# Band gap, effective electron mass, density and mean nearest-neighbour distance across crystals of space group Cm

In this section we look at 12 crystals of space group Cm, whose band gap, effective electron mass, density and mean nearest-neighbour distance were calculated with PBE in VASP and are given in the table below.

```
crystal       band gap (eV)  electron mass (mₑ)  density (g/cm³)  mean nearest-neighbour distance (Å)
Na3Li2Ag3Se4            0.4               0.201            4.134                               2.6816
Ga4As3P                 0.5               0.031            4.831                               2.4374
Zn2Cd4Te3Se3            0.5               0.059            5.407                               2.6304
Hg2Pb2Te3Se             0.6               0.103            7.338                               2.8473
ScIn3N4                 0.7               0.122            5.887                               2.1480
Na2P2Te3S3              1.0               1.100            3.190                               2.4178
Cd5PbS6                 1.0               0.303            4.820                               2.5840
TaNb3N4O4               1.7               1.353            5.851                               1.9433
Y3AlInN5                1.8               0.305            5.649                               2.1191
LuAl2GaO6               3.2               0.349            5.717                               1.8413
BaSr3I4O2               3.3               0.312            4.547                               2.8182
ScAl4GaN6               3.4               0.316            3.710                               1.9187
```

On the whole, crystals with a larger band gap also tend to have a larger effective electron mass, although the trend is not without exceptions. Looking closely, BaSr3I4O2 and Na2P2Te3S3 do not fit the pattern. The band gap is 3.3 eV for BaSr3I4O2 and 1.0 eV for Na2P2Te3S3, while the effective electron mass is 0.312 mₑ for BaSr3I4O2 and 1.100 mₑ for Na2P2Te3S3, so the effective electron mass of BaSr3I4O2 is smaller.